The table lists the formation energy and net spin moment per atom outside the frozen 4f shells of 6 crystals that contain phosphorus, calculated with PBE in VASP. Unlike the other columns, the mean atomic mass is fixed by the formula alone.

| crystal | structure | formation energy (eV/atom) | net moment per atom, without frozen 4f (μB) | mean atomic mass (u) |
|---|---|---|---|---|
| PrV4P12 | Immm | -0.359 | 0.00 | 42 |
| PrFe4Co2P6 | Cmcm | -0.419 | 0.00 | 51 |
| Pr2V3Cu9P7 | Pm | -0.493 | 0.08 | 58 |
| ErCo2BP | Cmcm | -0.714 | 0.00 | 65 |
| Ho2Co4Cu2P5 | I4/mmm | -0.780 | 0.00 | 65 |
| Dy2Co12P7 | P-6 | -0.815 | 0.24 | 59 |

Of the crystals listed, PrV4P12 has the highest formation energy, at -0.359 eV/atom, and Dy2Co12P7 the lowest formation energy, at -0.815 eV/atom. As a tendency, crystals whose formation energy is higher have a lower mean atomic mass. A counterexample is ErCo2BP, whose formation energy of -0.714 eV/atom is higher than the -0.815 eV/atom of Dy2Co12P7, while its mean atomic mass, 65 u, is higher than the 59 u found for Dy2Co12P7. Among the crystals, 3 contain praseodymium. Their mean formation energy is -0.424 eV/atom, that of the others -0.770 eV/atom.